Band gaps for crystals that contain nitrogen

This page gathers band gaps for 21 crystals that contain nitrogen. None of these numbers are measured. They come from B1WC calculations run in VASP. All structures used here were first relaxed with r2SCAN. The mean atomic mass does not come out of the calculations but follows from the chemical formula.

```
crystal	structure	band gap (eV)	mean atomic mass (u)
AlIn3P3N	P3m1	0.154	59.80
GaIn3N4	P3m1	0.880	58.78
YSc3InN5	R3m	1.500	40.86
Al6As5N	P31m	1.622	45.88
Ca3Mg3N4	C2	1.731	24.92
Ga2InN3	Imm2	1.756	49.38
Ca3N2	R-3c	1.775	29.65
AlGa4In3N8	Pm	1.815	47.65
Sc3AlInN5	R3m	1.970	34.67
AuCSN	R3m	2.197	63.76
Mg3N2	R-3c	2.335	20.19
Al3As2N	Cmc2_1	2.378	40.80
SbNO	Cc	2.562	50.59
CuCSN	R3m	3.431	30.41
Al6AsN5	P31m	3.960	25.57
AsNO	Cc	3.968	34.98
MgSiN2	I-42d	4.640	20.10
BeSiN2	I-42d	4.763	16.28
AlN	wurtzite	5.510	20.49
LiCSN	R3m	5.617	16.25
PNO	Cc	6.561	20.33
```

The band gap ranges from 0.154 eV for AlIn3P3N up to 6.561 eV for PNO. If you compare pairs of crystals, the one with the larger band gap mostly has the lower mean atomic mass.

Not every pair follows this. For SbNO the band gap is 2.562 eV and the mean atomic mass is 50.59 u. For Ca3Mg3N4 they are 1.731 eV and 24.92 u. So the larger band gap here comes with the higher mean atomic mass. The mean band gap is 1.346 eV for the 6 crystals that contain indium and 3.537 eV for all others.